# Crystals that contain silicon: density and mean nearest-neighbour distance

Here we give the density and mean nearest-neighbour distance of 7 crystals that contain silicon. The values come from PET-OMat-S calculations in UPET.

| crystal | density (g/cm³) | mean nearest-neighbour distance (Å) |
|---|---|---|
| Au3Si (Fm-3m) | 14.71 | 2.831 |
| YOs2Si2 (I4/mmm) | 10.33 | 2.556 |
| V2SiSnH2 (Pmm2) | 6.10 | 2.083 |
| HfSi4C5 (P3m1) | 5.03 | 1.923 |
| Si2Ge5Sn (R3m) | 4.57 | 2.470 |
| Mg4Si2GeSnN8 (P1) | 3.96 | 1.867 |
| Rb2SiF6 (Fm-3m) | 3.26 | 2.022 |

Au3Si has the largest mean nearest-neighbour distance in the table, 2.831 Å. Mg4Si2GeSnN8 has the smallest, 1.867 Å. Crystals with a higher density mostly have a larger mean nearest-neighbour distance as well. There are exceptions. Compare V2SiSnH2 and Si2Ge5Sn: density 6.10 g/cm³ and 4.57 g/cm³, mean nearest-neighbour distance 2.083 Å and 2.470 Å. Here the crystal with the higher density has the smaller mean nearest-neighbour distance, against the trend.